**Table of volume per atom, formation energy and density of states near the Fermi level for crystals that contain nitrogen**

The table lists 14 crystals that contain nitrogen. For each, it gives the volume per atom, formation energy and density of states near the Fermi level. The values were calculated with r2SCAN in VASP.

| crystal | volume per atom (Å³) | formation energy (eV/atom) | DOS within 0.2 eV of the Fermi level (states/eV per atom) |
|---|---|---|---|
| TiWCN (R3m) | 10.1 | -0.797 | 0.316 |
| W2MoN3 (Amm2) | 10.2 | -0.267 | 0.504 |
| Ta2Nb2CrN5 (P-6m2) | 10.4 | -1.125 | 0.246 |
| TaMoN2 (Pmm2) | 10.5 | -0.901 | 0.377 |
| ZrHf2Ti2N5 (R3m) | 10.9 | -1.954 | 0.343 |
| ZrHfMo2N4 (Pmm2) | 10.9 | -1.195 | 0.246 |
| Ta6CN2 (C2/m) | 13.5 | -0.866 | 0.402 |
| ZrHfTi2N2 (Amm2) | 14.0 | -1.432 | 0.443 |
| Zr2Ta3NbN3 (Cm) | 14.1 | -1.185 | 0.302 |
| CdSiN2 (R-3m) | 15.6 | 0.323 | 0.164 |
| Hf2TeN2 (P-3m1) | 16.2 | -1.704 | 0.094 |
| AlIn2PN2 (I-4m2) | 16.2 | -0.448 | 0.062 |
| GaInSb2N4 (Pm) | 16.5 | 0.188 | 0.058 |
| AlInSbN (P3m1) | 21.6 | -0.105 | 0.190 |

AlInSbN had the largest volume per atom in the table, 21.6 Å³. TiWCN had the smallest, 10.1 Å³. We saw a tendency in the table. Where the volume per atom was larger, the density of states near the Fermi level was mostly lower. Compare ZrHfTi2N2 with Ta2Nb2CrN5. The volume per atom of ZrHfTi2N2 was 14.0 Å³, that of Ta2Nb2CrN5 was 10.4 Å³. The density of states near the Fermi level came to 0.443 states/eV per atom and 0.246 states/eV per atom. So the density of states near the Fermi level of ZrHfTi2N2 was higher, against the tendency. W2MoN3 and Ta2Nb2CrN5 had nearly the same volume per atom, 10.2 Å³ and 10.4 Å³. Their density of states near the Fermi level differed clearly: 0.504 states/eV per atom against 0.246 states/eV per atom. Among the crystals that contain indium, 3 in all, the volume per atom averaged 18.1 Å³. The remaining crystals averaged 12.4 Å³.